Table of mean nearest-neighbour distance and band gap for crystals that contain oxygen

This table holds calculated mean nearest-neighbour distance and band gap for 6 crystals that contain oxygen. I ran the calculations in the unnamed plane-wave code at the r2SCAN level. Unlike the other columns, the mean atomic mass comes from the formula, not from the calculations.

```
crystal,structure,mean nearest-neighbour distance (Å),band gap (eV),mean atomic mass (u)
CrReO6,P4/mmm,1.8320,0.000,41.8
Ga3InO6,R-3,1.9537,2.818,42.0
Ba2GaFe3O8,P3,1.9908,1.196,45.7
SrTiO3,R3m,2.0643,2.411,36.7
Mg2HfNbO6,P4/mmm,2.1453,0.000,41.6
Hf3GeO8,P4/mmm,2.1561,0.562,61.3
```

Sorting the crystals by mean nearest-neighbour distance does not bring their band gap into any recognisable order.